Table of density and volume per atom for crystals of space group P-6m2

VASP 6.6.1 calculations at the LDA level gave the density and volume per atom of the 6 crystals of space group P-6m2 listed here. Unlike the other columns, the mean atomic mass follows directly from the formula.

| crystal | density (g/cm³) | volume per atom (Å³) | mean atomic mass (u) |
|---|---|---|---|
| NbRu3 | 11.65 | 14.1 | 99.0 |
| Tc3Sn | 11.17 | 15.2 | 102.4 |
| Zn3Ag | 8.92 | 14.2 | 76.0 |
| WMoSe4 | 8.36 | 19.7 | 99.3 |
| SrBr2 | 3.67 | 37.3 | 82.5 |
| LiMg5 | 1.71 | 20.9 | 21.4 |

The largest volume per atom belongs to SrBr2, the smallest to NbRu3. Density and volume per atom mostly move in opposite directions here. One exception: Tc3Sn has a higher density than Zn3Ag (11.17 g/cm³ against 8.92 g/cm³), while its volume per atom is larger (15.2 Å³ against 14.2 Å³). Tc3Sn is denser than Zn3Ag although its volume per atom is larger, because its atoms are heavier on average: 102.4 u against 76.0 u. Density is mean atomic mass divided by volume per atom, so this accounts for the difference.